## Calculated maximum atomic spin moment, maximum zone-centre phonon frequency without LO shift and lattice parameter c for crystals with the rutile structure

The table below lists the maximum atomic spin moment, maximum zone-centre phonon frequency without LO shift and lattice parameter c of 7 crystals with the rutile structure, all calculated with PBEsol in VASP.

| crystal | max. spin moment of an atom (μB) | max. phonon at Γ, no LO shift (cm⁻¹) | c (Å) |
|---|---|---|---|
| FePb2 | 1.285 | 248.3 | 3.3883 |
| VSe2 | 0.252 | 326.7 | 3.2899 |
| MnF2 | 4.517 | 463.6 | 3.2754 |
| VF2 | 2.687 | 471.0 | 3.2487 |
| NiF2 | 1.584 | 493.9 | 3.0397 |
| MoO2 | 1.658 | 618.4 | 3.1620 |
| VO2 | 1.013 | 698.1 | 2.8063 |

Maximum zone-centre phonon frequency without LO shift and lattice parameter c broadly run against each other here: a higher maximum zone-centre phonon frequency without LO shift usually comes with a smaller lattice parameter c. MoO2 goes against this: its maximum zone-centre phonon frequency without LO shift is higher than that of NiF2 (618.4 cm⁻¹ against 493.9 cm⁻¹), yet its lattice parameter c is larger (3.1620 Å against 3.0397 Å). Maximum zone-centre phonon frequency without LO shift runs from 248.3 cm⁻¹ for FePb2 up to 698.1 cm⁻¹ for VO2.